Below are the density, volume per atom and elastic constant C33 of 10 crystals that contain silver. All values were calculated with MACE-MPA-0 using MACE 0.3.16.

| crystal | structure | density (g/cm³) | volume per atom (Å³) | C33 (GPa) |
|---|---|---|---|---|
| LiAgIBr | R3m | 5.045 | 26.5 | 34.71 |
| ScAgS2 | R-3m | 4.571 | 19.7 | 74.64 |
| Ag5Sn | R32 | 9.606 | 19.0 | 98.70 |
| In2Ni3Ag | P6/mmm | 8.200 | 17.3 | 183.98 |
| InAgSO | R3m | 6.655 | 16.9 | 70.63 |
| Ni3AgBi | P-6m2 | 9.917 | 16.5 | 205.03 |
| AgW3 | R-3m | 17.145 | 16.0 | 489.62 |
| Al3CoAg | P3m1 | 5.316 | 15.5 | 254.64 |
| Co4AgRh | P-6 | 9.597 | 12.9 | 282.73 |
| MgAg2C2O6 | R-3 | 4.648 | 11.7 | 65.70 |

On the whole, the elastic constant C33 follows the density upward, although some crystals may not fit the trend. The trend does not hold for Ag5Sn compared with Al3CoAg. With 9.606 g/cm³ against 5.316 g/cm³, Ag5Sn has the higher density, but its elastic constant C33 of 98.70 GPa is lower than that of Al3CoAg, which is 254.64 GPa. ScAgS2 and LiAgIBr break the tendency too, since LiAgIBr reaches the higher density (5.045 g/cm³ against 4.571 g/cm³) but ends up with the lower elastic constant C33 (34.71 GPa against 74.64 GPa). AgW3 comes out on top for elastic constant C33 with 489.62 GPa, while LiAgIBr sits at the bottom with 34.71 GPa.